Table of maximum gap near the Fermi level and maximum atomic spin moment for point defects in crystals that contain aluminium

Below, 8 point defects in crystals that contain aluminium are listed together with their maximum gap near the Fermi level and maximum atomic spin moment. All values were obtained from calculations with PBE+D3 in VASP 6.6.1. The geometries were taken from an earlier relaxation with PBEsol.

<table>
<tr><th>crystal</th><th>crystal structure</th><th>defect</th><th>max. gap near the Fermi level (eV)</th><th>max. spin moment of an atom (μB)</th></tr>
<tr><td>KAlF4</td><td>P4/mbm</td><td>Al vacancy, cell of 23 atoms</td><td>5.88</td><td>0.724</td></tr>
<tr><td>Al4SnO8</td><td>C2/m</td><td>Al vacancy (4-fold site), cell of 38 atoms</td><td>3.00</td><td>0.445</td></tr>
<tr><td>AlIn3As3P</td><td>P3m1</td><td>In vacancy (site 1 of 3), cell of 31 atoms</td><td>0.33</td><td>0.251</td></tr>
<tr><td>AlGaCl6</td><td>–</td><td>Pb-doped, sheet, cell of 32 atoms</td><td>2.60</td><td>0.215</td></tr>
<tr><td>Al2CS</td><td>P3m1</td><td>Sn-doped, cell of 36 atoms</td><td>1.03</td><td>0.189</td></tr>
<tr><td>Al5GaN6</td><td>P31m</td><td>20% Cd</td><td>2.35</td><td>0.158</td></tr>
<tr><td>Al2SeS</td><td>–</td><td>Al vacancy (next to 1 Al and 3 Se), sheet, cell of 35 atoms</td><td>1.65</td><td>0.066</td></tr>
<tr><td>GaAlAs2</td><td>P3m1</td><td>Al-on-As antisite (next to 3 Al and 1 Ga), −0.8% biaxial strain in the (0001) plane, cell of 36 atoms</td><td>0.22</td><td>0.007</td></tr>
</table>

In most cases, the maximum atomic spin moment is larger where the maximum gap near the Fermi level is larger. The tendency is not followed by Al5GaN6 with 20% Cd and the In vacancy in AlIn3As3P. Although the maximum gap near the Fermi level of Al5GaN6 with 20% Cd is larger (2.35 eV against 0.33 eV), its maximum atomic spin moment is smaller than that of the In vacancy in AlIn3As3P (0.158 μB against 0.251 μB).